Below are 6 point defects in crystals that contain calcium. For each one the table gives the gap between filled and empty levels and maximum atomic spin moment, as calculated with LDA in SIESTA. The geometries come from an earlier relaxation with PBE.

```
crystal     crystal structure                                                             defect  gap between filled and empty levels (eV)  max. spin moment of an atom (μB)
CaClF                  P4/nmm                                  Cl interstitial, cell of 49 atoms                                     0.000                              0.37
CaMg2S3O12             P6_3/m                                         Li-doped, cell of 36 atoms                                     0.000                              0.06
CaMnBiAs               I4/mmm  Ni-doped, +3% biaxial strain in the (001) plane, cell of 40 atoms                                     0.000                              3.48
CaCuF4                 I4/mcm                                   H interstitial, cell of 25 atoms                                     0.017                              0.60
CaMgAsBr                 Pmm2                                       Mg vacancy, cell of 31 atoms                                     0.040                              0.70
Ca2NCl                  P-3m1                                          C-doped, cell of 36 atoms                                     0.204                              0.58
```

In this table, maximum atomic spin moment and gap between filled and empty levels show no clear relation to each other.